Table of volume per atom and band gap for crystals that contain oxygen

Unnamed-code calculations with r2SCAN+D3(BJ)-ATM gave the volume per atom and band gap of the 15 crystals that contain oxygen tabulated below.

```
crystal                    volume per atom (Å³)  band gap (eV)
BaSrZrHfO6 (F-43m)                        14.35            4.0
LaScO3 (Pnma)                             13.23            4.5
Ba2NbBiO6 (P4/mmm)                        15.69            0.0
LiAlO2 (R-3m)                              7.92            7.6
Hf3WO8 (Immm)                             12.21            0.0
BaSrZrHfO6 (Pmmm)                         14.34            4.0
Ba2LaTaO6 (R-3)                           16.09            4.2
RbTaO3 (cubic perovskite)                 13.05            2.5
Ti4O5 (I4/m)                               9.94            0.0
CsTaO3 (cubic perovskite)                 13.82            2.3
Sc2O3 (Fdd2)                              11.01            3.1
Zr2N2O (I4/mmm)                           17.71            2.0
H5SeC9ClO (P-1)                           11.44            1.3
LiGaO2 (R-3m)                              8.71            4.9
LaTaO4 (P2/c)                             13.72            4.4
```

Knowing the volume per atom says little here about the band gap.